Listed below are 12 films that contain indium with their ionisation energy and electron affinity. All values were calculated with PBE, using GPAW 26.7.0. Crystal structures were relaxed with PBEsol before these calculations.

| crystal | crystal structure | film | ionisation energy (eV) | electron affinity (eV) |
|---|---|---|---|---|
| Al2GaInS6(010) | Cm | 7.4 Å | 5.2 | 4.502 |
| InAs(11-20) | wurtzite | 12.9 Å | 4.9 | 4.199 |
| Al3In3SbAs3P2(10-10) | P31m | 18.6 Å | 4.8 | 3.727 |
| InBP2(11-20) | R3m | 5.4 Å | 4.1 | 3.925 |
| ScGaIn2N4(010) | – | 9 Å, Ga at the surface | 4.6 | 4.312 |
| InAlSb2(11-20) | R3m | 11.2 Å | 4.5 | 3.935 |
| AlGaInN3(100) | P2_1 | 9.8 Å | 5.4 | 4.018 |
| In5Bi2Sb3(110) | – | 12 Å, Bi at the surface | 4.1 | 3.643 |
| InAuTe2(11-20) | R3m | 9.1 Å | 4.8 | 4.043 |
| GaInAsP(010) | Pm | 18.3 Å | 4.9 | 3.903 |
| AlIn4Sb5(100) | Imm2 | 9.1 Å | 4.5 | 3.658 |
| In2CdSe4(101) | I-42m | 15.5 Å | 5.5 | 4.636 |

Of the crystals listed, In2CdSe4(101) has the largest electron affinity (4.636 eV). The smallest belongs to In5Bi2Sb3(110) (3.643 eV). The electron affinity and the ionisation energy broadly rise together in this table. Not every pair follows the tendency. ScGaIn2N4(010) has a larger electron affinity than GaInAsP(010) (4.312 eV and 3.903 eV), but its ionisation energy is lower (4.6 eV and 4.9 eV). Taking the 4 crystals that contain antimony, the electron affinity averages 3.741 eV, against 4.192 eV for the remainder.